### Computed mean nearest-neighbour distance, surface energy and maximum atomic spin moment for a set of films that contain rhodium

Listed below are 8 films that contain rhodium and their mean nearest-neighbour distance, surface energy and maximum atomic spin moment, each computed in the unnamed plane-wave code with PBEsol.

| crystal | crystal structure | film | mean nearest-neighbour distance (Å) | surface energy (J/m²) | max. spin moment of an atom (μB) |
|---|---|---|---|---|---|
| Co2RhRu2(11-20) | R3m | 7.8 Å | 2.45 | 2.9 | 1.648 |
| Co3Rh(311) | Cu3Au type | 5.4 Å | 2.41 | 2.8 | 1.949 |
| Co2Rh(10-10) | P-3m1 | 6.7 Å | 2.44 | 2.5 | 1.887 |
| CoPt2Rh(010) | C2/m | 6.7 Å | 2.54 | 2.4 | 2.060 |
| CoRh(100) | C2/m | 12.5 Å | 2.49 | 2.4 | 1.872 |
| TiMnRhGe(110) | F-43m | 12.6 Å | 2.52 | 2.2 | 2.804 |
| MnRhSb(110) | half-Heusler | 10.6 Å | 2.55 | 1.4 | 3.852 |
| K2RhF6(10-10) | P-3m1 | 9.9 Å | 2.10 | 0.2 | 0.524 |

The mean nearest-neighbour distances roughly follow the maximum atomic spin moments, with the larger mean nearest-neighbour distances found mostly among the crystals of larger maximum atomic spin moment. A counterexample is Co3Rh(311), whose maximum atomic spin moment (1.949 μB) is larger than that of Co2RhRu2(11-20) (1.648 μB) but whose mean nearest-neighbour distance (2.41 Å) is smaller than the value for Co2RhRu2(11-20) (2.45 Å).